Listed are 15 sulfur vacancies with their defect formation energy, outward shift of the neighbours and maximum shift of a host atom, as calculated with PET-OMat-S+D3(BJ) in UPET.

| crystal | crystal structure | defect | defect formation energy (eV) | mean outward shift of neighbours (Å) | max. shift of a host atom (Å) |
|---|---|---|---|---|---|
| Hf3TiS8 | P2/m | S vacancy (site 2 of 3), cell of 23 atoms | 2.84 | 0.3 | 0.37 |
| Hf3SeS5 | P31m | S vacancy (site 1 of 2), cell of 26 atoms | 3.66 | 0.2 | 0.25 |
| HfSnS4 | Imma | S vacancy (next to 1 Hf and 2 Sn), cell of 23 atoms | 1.66 | 0.1 | 0.44 |
| HfSeS | P-3m1 | S vacancy, cell of 23 atoms | 4.14 | 0.1 | 0.07 |
| Hf2SnS6 | P-3m1 | S vacancy (site 1 of 3), cell of 35 atoms | 3.95 | 0.1 | 0.07 |
| Hf2SeS3 | P3m1 | S vacancy (site 2 of 3), cell of 23 atoms | 4.04 | 0.0 | 0.05 |
| CeZrS2O2 | R3m | S vacancy (next to 3 Ce), cell of 23 atoms | 2.20 | 0.0 | 0.05 |
| W2MoTeS5 | Cm | S vacancy (site 2 of 5), cell of 26 atoms | 3.40 | 0.0 | 0.07 |
| Sn2SeS3 | P3m1 | S vacancy (site 2 of 3), −1% biaxial strain in the (0001) plane, cell of 23 atoms | 1.87 | 0.0 | 0.77 |
| CaS | R-3m | S vacancy, +1.2% biaxial strain in the (111) plane, cell of 31 atoms | 0.58 | 0.0 | 0.02 |
| Mo4TeSe4S3 | Pm | S vacancy (site 3 of 3), cell of 23 atoms | 3.73 | 0.0 | 0.08 |
| Mo4SeS7 | Pm | S vacancy (site 5 of 7), cell of 23 atoms | 3.43 | 0.0 | 0.06 |
| Ga4Te2SeS | P3m1 | S vacancy, cell of 31 atoms | 3.17 | -0.1 | 0.15 |
| K3NaS2O8 | P-3m1 | S vacancy, cell of 27 atoms | 13.95 | -0.2 | 0.35 |
| In4Se3S | P3m1 | S vacancy, cell of 31 atoms | 2.61 | -0.3 | 0.28 |

Among these crystals the maximum shift of a host atom is largest for the S vacancy in Sn2SeS3 (0.77 Å) and smallest for the S vacancy in CaS (0.02 Å). Across the table, defect formation energy does not follow maximum shift of a host atom in any evident way. Crystals that contain tin, 3 in number, average a maximum shift of a host atom of 0.43 Å, the others 0.15 Å.

The energies refer to neutral defects and to the exchange of atoms with the pure elements.